This table reports calculated density of states near the Fermi level, degree of spin polarisation near the Fermi level and maximum atomic spin moment for 11 crystals of four elements. The calculations used r2SCAN in Quantum ESPRESSO. The calculations used structures previously relaxed with PBEsol. The mean atomic mass follows from the formula alone and was not calculated.

| crystal | DOS within 0.2 eV of the Fermi level (states/eV per atom) | degree of spin polarisation (%) | mean atomic mass (u) | max. spin moment of an atom (μB) |
|---|---|---|---|---|
| Ba2TaVO6 (P4/mmm) | 0.24 | 87.9 | 60.3 | 1.429 |
| CsTiICl2 (P4/mmm) | 0.28 | 100.0 | 75.7 | 1.548 |
| ZnCd2CuO4 (P3m1) | 0.33 | 85.4 | 52.2 | 0.561 |
| TaNbCrN3 (P3m1) | 0.37 | 12.7 | 61.3 | 2.342 |
| Ba2CaOsO6 (Fm-3m) | 0.43 | 100.0 | 60.1 | 0.949 |
| MnCoNiPt (Pmmm) | 0.54 | 34.7 | 91.9 | 3.711 |
| FeCoNiPt (Pmmm) | 0.57 | 48.4 | 92.1 | 3.305 |
| MnFeNiPt (P4mm) | 0.58 | 50.1 | 91.1 | 3.837 |
| Mn2Fe2CoNi3 (P4mm) | 0.58 | 51.1 | 57.1 | 3.494 |
| MnFeCoNi (P4mm) | 0.72 | 57.7 | 57.1 | 3.324 |
| ScMnCoMo (P4mm) | 1.18 | 33.0 | 63.7 | 2.433 |

In most cases, the maximum atomic spin moment is larger where the density of states near the Fermi level is higher. ScMnCoMo and MnCoNiPt depart from this tendency. ScMnCoMo has the higher density of states near the Fermi level (1.18 states/eV per atom against 0.54 states/eV per atom), yet its maximum atomic spin moment (2.433 μB) is smaller than that of MnCoNiPt (3.711 μB). The mean maximum atomic spin moment is 0.980 μB among the 3 crystals that contain oxygen and 2.999 μB among the remainder. MnFeNiPt has the largest maximum atomic spin moment in the table (3.837 μB), and ZnCd2CuO4 the smallest maximum atomic spin moment (0.561 μB).